# Values of maximum gap near the Fermi level, distance to the site's neighbours and change in volume per atom obtained for point defects in crystals that contain rubidium

This section records the maximum gap near the Fermi level, distance to the site's neighbours and change in volume per atom calculated for 13 point defects in crystals that contain rubidium. All values came from PBE calculations carried out in VASP.

<table>
<tr><th>crystal</th><th>crystal structure</th><th>defect</th><th>max. gap near the Fermi level (eV)</th><th>mean distance to neighbours (Å)</th><th>change in volume (%)</th></tr>
<tr><td>RbLuO2</td><td>R-3m</td><td>25% Hf</td><td>3.389</td><td>2.1603</td><td>−0.93</td></tr>
<tr><td>CsRbCl2O6</td><td>R3m</td><td>I-doped, cell of 30 atoms</td><td>4.430</td><td>1.8237</td><td>0.61</td></tr>
<tr><td>RbBr</td><td>Immm</td><td>6.25% Sr, +3% biaxial strain in the (110) plane</td><td>3.897</td><td>3.1527</td><td>0.23</td></tr>
<tr><td>Rb2GeS3</td><td>C2/m</td><td>16.7% N</td><td>1.302</td><td>1.8151</td><td>−5.49</td></tr>
<tr><td>RbVCl3</td><td>P6_3/mmc</td><td>5.56% S</td><td>0.259</td><td>2.3636</td><td>−0.98</td></tr>
<tr><td>Rb2PtS2</td><td>Immm</td><td>14.3% Au</td><td>0.601</td><td>2.5311</td><td>1.00</td></tr>
<tr><td>Rb2MnS2</td><td>Ibam</td><td>25% Ba</td><td>0.551</td><td>3.4749</td><td>−4.82</td></tr>
<tr><td>Rb3BrCl2</td><td>P-6m2</td><td>S-doped, cell of 24 atoms</td><td>3.217</td><td>3.4406</td><td>−0.62</td></tr>
<tr><td>Rb3Mn2Cl7</td><td>I4/mmm</td><td>7.14% O</td><td>0.525</td><td>1.8831</td><td>−4.16</td></tr>
<tr><td>RbKPt4Se6</td><td>R3m</td><td>Pd-doped, cell of 24 atoms</td><td>0.636</td><td>2.5547</td><td>−0.06</td></tr>
<tr><td>Rb2TiCl6</td><td>Fm-3m</td><td>Ga-doped, cell of 36 atoms</td><td>2.090</td><td>2.3905</td><td>−0.54</td></tr>
<tr><td>RbClO3</td><td>R3m</td><td>14.3% Sr</td><td>4.572</td><td>2.7646</td><td>−3.47</td></tr>
<tr><td>RbAu3Se2</td><td>P-3m1</td><td>Sb-doped, cell of 36 atoms</td><td>1.377</td><td>2.6308</td><td>−0.39</td></tr>
</table>

The distance to the site's neighbours ranged from 1.8151 Å for Rb2GeS3 with 16.7% N to 3.4749 Å for Rb2MnS2 with 25% Ba. The maximum gap near the Fermi level and the distance to the site's neighbours did not appear to be related in any clear way for these crystals.